# Results for crystals that contain gallium: density and volume per atom

This table contains density and volume per atom of 10 crystals that contain gallium. The values come from PBE+D3(BJ) calculations run in CP2K 2026.2.

<table>
<tr><th>crystal</th><th>density (g/cm³)</th><th>volume per atom (Å³)</th></tr>
<tr><td>AlGa2P2N (P3m1)</td><td>3.90</td><td>17.207</td></tr>
<tr><td>Al2GaN3 (Imm2)</td><td>4.24</td><td>10.819</td></tr>
<tr><td>Ga2SeS (P-6m2)</td><td>4.49</td><td>23.140</td></tr>
<tr><td>AlGa2As3 (I-4m2)</td><td>4.70</td><td>23.014</td></tr>
<tr><td>Ga4PN3 (Pmm2)</td><td>4.81</td><td>15.177</td></tr>
<tr><td>AlGa4In3Sb8 (Cm)</td><td>5.36</td><td>31.480</td></tr>
<tr><td>Ga2In2Sb3As (Amm2)</td><td>5.50</td><td>30.565</td></tr>
<tr><td>GaIn2Sb3 (Imm2)</td><td>5.53</td><td>33.275</td></tr>
<tr><td>GaIn2AsN2 (Imm2)</td><td>6.23</td><td>17.876</td></tr>
<tr><td>GaIn4Bi5 (R3m)</td><td>6.93</td><td>37.702</td></tr>
</table>

Where the density is higher, the volume per atom is usually larger too. The tendency does not hold for GaIn2AsN2 compared with AlGa4In3Sb8. With density values of 6.23 g/cm³ and 5.36 g/cm³, their volumes per atom are 17.876 Å³ and 31.480 Å³, so the volume per atom of GaIn2AsN2 is smaller.

The conversion is fixed: mean atomic mass in u, divided by volume per atom in Å³, multiplied by 1.6605, yields the density in g/cm³. Averaged over the 4 entries that contain nitrogen, the volume per atom is 15.270 Å³, compared with 29.863 Å³ for the rest.